## Calculated transverse speed of sound, longitudinal speed of sound and bulk modulus of crystals that contain strontium

For 13 crystals that contain strontium, the transverse speed of sound, longitudinal speed of sound and bulk modulus were calculated with PET-OMAD-S using UPET 0.3.1, and the results are collected in the table below.

| crystal | structure | transverse speed of sound (km/s) | longitudinal speed of sound (km/s) | bulk modulus (GPa) |
|---|---|---|---|---|
| SrTl | CsCl type | 1.215 | 2.367 | 27 |
| Sr3Ca3Zn2Au2 | Amm2 | 1.635 | 3.107 | 31 |
| SrCd2Sb2 | P-3m1 | 1.608 | 3.164 | 41 |
| SrSn3Te4 | Pm-3m | 1.871 | 3.392 | 42 |
| Sr3CaTe4 | Pm-3m | 2.111 | 3.614 | 35 |
| BaSrBrN | P2/m | 2.065 | 3.738 | 42 |
| BaSrCl4 | P4/mmm | 1.848 | 3.860 | 36 |
| SrMg2Sb2 | P-3m1 | 2.439 | 4.113 | 38 |
| SrZn4Cu | Cmmm | 2.312 | 4.165 | 68 |
| Ba3SrS4 | Pm-3m | 2.463 | 4.323 | 45 |
| Sr4H4BrCl3 | I4mm | 2.502 | 4.335 | 40 |
| SrLiP | P6_3/mmc | 3.304 | 5.328 | 45 |
| Sr3CaO4 | Pm-3m | 3.595 | 6.085 | 94 |

As a rule, though not in every case, the longitudinal speed of sound is higher where the bulk modulus is higher. For SrSn3Te4 and SrMg2Sb2 the pattern is reversed: SrSn3Te4 has the higher bulk modulus (42 GPa vs 38 GPa) but the lower longitudinal speed of sound (3.392 km/s vs 4.113 km/s).